# Calculated volume per atom and density for crystals that contain indium

The table lists volume per atom and density for 7 crystals that contain indium, calculated with PBEsol in SIESTA 5.4.2. Unlike the other columns, the mean atomic mass needs no calculation: the formula fixes it.

| crystal | mean atomic mass (u) | volume per atom (Å³) | density (g/cm³) |
|---|---|---|---|
| In2Au2Sn (P-3m1) | 148.46 | 23.35 | 10.6 |
| ZrHfIn2 (Pmc2_1) | 124.84 | 22.39 | 9.3 |
| In3Ni2Pd (Cmmm) | 94.71 | 17.92 | 8.8 |
| In3SbP2 (I-4m2) | 88.03 | 28.74 | 5.1 |
| AlIn3Sb2P2 (R3m) | 84.61 | 28.78 | 4.9 |
| Ga2InAs3 (I-4m2) | 79.84 | 24.85 | 5.3 |
| AlGa2InAsP3 (Pm) | 56.14 | 22.52 | 4.1 |

As a rule, though not without exceptions, a crystal with a higher mean atomic mass also has a higher density. In3SbP2 and Ga2InAs3 run against this: In3SbP2 has the higher mean atomic mass (88.03 u against 79.84 u), yet its density is lower, 5.1 g/cm³ against 5.3 g/cm³. Density equals mean atomic mass over volume per atom. In3SbP2 has heavier atoms than Ga2InAs3, but they take up 28.74 Å³ against 24.85 Å³, and that is why In3SbP2 ends up less dense. The 3 crystals that contain phosphorus have a mean density of 4.7 g/cm³. The others average 8.5 g/cm³.